**Crystals of space group I-42d: formation energy and band gap**

For 17 crystals of space group I-42d, the formation energy and band gap were calculated at the LDA level using Quantum ESPRESSO 7.5. The results are collected in the following table. The mean atomic mass follows from the formula alone and is not computed.

```
crystal  formation energy (eV/atom)  mean atomic mass (u)  band gap (eV)
CuGeP2                       -0.065                    50          0.000
CdGeP2                       -0.091                    62          0.838
CuBSe2                       -0.132                    58          1.332
ZnGeP2                       -0.214                    50          1.027
MgGeAs2                      -0.240                    62          0.714
AlAgTe2                      -0.279                    98          1.076
Ga2AsP                       -0.360                    61          1.159
AgBS2                        -0.365                    46          1.722
AlAuSe2                      -0.435                    95          0.000
CuBS2                        -0.515                    35          1.612
Al2AsP                       -0.534                    40          1.331
AlAgS2                       -0.841                    50          1.800
LiBS2                        -0.947                    20          2.049
CaGeN2                       -0.986                    35          2.971
Mg2TeSe                      -1.028                    64          2.284
Mg2SO                        -2.067                    24          1.133
SiO2                         -3.144                    20          5.794
```

The band gap and the formation energy tend to run in opposite directions: where the band gap is larger, the formation energy is usually lower. Compare CuBSe2 and AlAuSe2: the band gap is 1.332 eV for CuBSe2 and 0.000 eV for AlAuSe2, so CuBSe2 has the larger band gap. Its formation energy, however, is higher: -0.132 eV/atom against -0.435 eV/atom.